For 14 crystals of space group I-4 that contain selenium, the lattice parameter a and density were calculated at the MACE-MPA-0+D3(BJ) level using MACE. The results are collected in the following table. Note on the columns: the mean atomic mass is obtained from the formula, not from the calculations.

| crystal | a (Å) | mean atomic mass (u) | density (g/cm³) |
|---|---|---|---|
| NaAl2AgSe4 | 6.283 | 62.59 | 4.2 |
| Al2CuAgSe4 | 5.768 | 67.66 | 4.9 |
| LiGa2AgSe4 | 5.918 | 71.27 | 5.0 |
| NaLiIn2Se4 | 6.228 | 71.93 | 4.3 |
| LiIn2CuSe4 | 5.823 | 77.00 | 5.2 |
| Ga2CuAgSe4 | 5.776 | 78.34 | 5.6 |
| ZrHfTiSiSe8 | 6.295 | 81.45 | 6.2 |
| LiIn2AgSe4 | 6.041 | 82.54 | 5.2 |
| Cu2HgSiSe4 | 5.663 | 83.96 | 6.2 |
| GaInCdSe4 | 5.768 | 87.55 | 5.4 |
| In2CuAgSe4 | 5.927 | 89.62 | 5.7 |
| LiIn2AuSe4 | 5.998 | 93.68 | 5.9 |
| In2CdSe4 | 5.866 | 93.99 | 5.4 |
| Hg2SnSe4 | 5.830 | 119.40 | 7.0 |

At one end of the lattice parameter a range stands ZrHfTiSiSe8 with 6.295 Å. At the other end stands Cu2HgSiSe4 with 5.663 Å. No clear trend connects the density with the lattice parameter a for these crystals. Whether every crystal in the list can be made is not decided by such calculations. Some of them are purely hypothetical.